Young's modulus and bulk modulus for a set of crystals of space group C2/m that contain aluminium

The Young's modulus and bulk modulus given here for 7 crystals of space group C2/m that contain aluminium came from PET-OMAD-S calculations run in UPET.

```
crystal     Young's modulus (GPa)  bulk modulus (GPa)
Al6In                       49.62               68.54
YSc4Al2N7                  339.54              198.16
Sc2Al3GaN6                 372.33              218.06
TiTa2Al9                   206.46              115.45
MgAl4                       84.47               71.25
Mg2Al5                      70.52               60.90
Zr6Al5Ga                   131.14              103.16
```

Sc2Al3GaN6 came out with the highest bulk modulus (218.06 GPa), while Mg2Al5 had the lowest (60.90 GPa). Where the Young's modulus was higher, the bulk modulus was mostly higher too. Not every pair followed it. Mg2Al5 had a higher Young's modulus than Al6In (70.52 GPa against 49.62 GPa), but a bulk modulus of 60.90 GPa, which was lower than the 68.54 GPa of Al6In.